Crystals that contain gallium: elastic constant C12, Grüneisen parameter and maximum zone-centre phonon frequency without LO shift from calculation

We calculated the elastic constant C12, Grüneisen parameter and maximum zone-centre phonon frequency without LO shift of 15 crystals that contain gallium using PET-OMAD-S as implemented in UPET 0.3.1. The table below collects the values.

```
crystal	C12 (GPa)	Grüneisen parameter at 300 K	max. phonon at Γ, no LO shift (cm⁻¹)
AlGa2SbAs2 (I-4m2)	24.0	0.659	349.74
AlGa3Sb4 (R3m)	30.1	0.728	317.42
GaB2SbAs2 (I-4m2)	32.6	0.756	613.20
Ga2SbAs (P3m1)	34.3	0.829	237.52
SrGaSiH (P3m1)	35.8	1.508	1077.22
GaB2Sb3 (P3m1)	43.7	0.612	577.20
GaIn3N4 (P-4m2)	64.8	0.823	600.41
GaAgO2 (R-3m)	84.6	1.410	640.22
Sc3GaN4 (I4/mmm)	94.8	2.747	575.56
TiGa3 (I4/mmm)	95.0	1.721	266.23
Ga3AsN2 (I-4m2)	103.8	0.891	552.45
LiGa2Rh (Heusler)	109.3	1.971	387.05
Al2GaN3 (P3m1)	117.4	0.777	767.41
Ga2CoRu (P4/mmm)	153.6	2.096	236.55
GaRh (CsCl type)	161.4	2.456	190.14
```

Broadly, the crystals with the larger Grüneisen parameters were also those with the higher elastic constants C12. One exception was SrGaSiH compared with Al2GaN3. Its Grüneisen parameter was larger, at 1.508 versus 0.777, but its elastic constant C12, at 35.8 GPa, was lower than the 117.4 GPa of Al2GaN3. Among these crystals, Sc3GaN4 had the largest Grüneisen parameter, at 2.747, and GaB2Sb3 the smallest, at 0.612.